**Crystals of space group Cmmm that contain nitrogen: band gap, lattice parameter b and lattice parameter a**

The table below lists the band gap, lattice parameter b and lattice parameter a of 6 crystals of space group Cmmm that contain nitrogen, calculated with AM05 in VASP.

| crystal | band gap (eV) | b (Å) | a (Å) |
|---|---|---|---|
| Sc2AlInN4 | 0.826 | 8.8988 | 6.26 |
| Ti4CN3 | 0.000 | 8.4539 | 5.97 |
| Sc2GaInN4 | 0.633 | 9.0566 | 6.30 |
| Zr4CN3 | 0.000 | 9.1617 | 6.48 |
| YSc2InN4 | 0.692 | 9.3295 | 6.46 |
| Hf4CN3 | 0.000 | 9.0290 | 6.39 |

- The lattice parameter a ranges from 5.97 Å for Ti4CN3 to 6.48 Å for Zr4CN3.
- There is a general tendency for the lattice parameter a to be larger in crystals whose lattice parameter b is larger, with some departures.
- One departure from the trend: Sc2GaInN4 has a larger lattice parameter b than Hf4CN3 (9.0566 Å versus 9.0290 Å), while its lattice parameter a is smaller (6.30 Å versus 6.39 Å).

Band gaps calculated with AM05 are usually smaller than measured ones.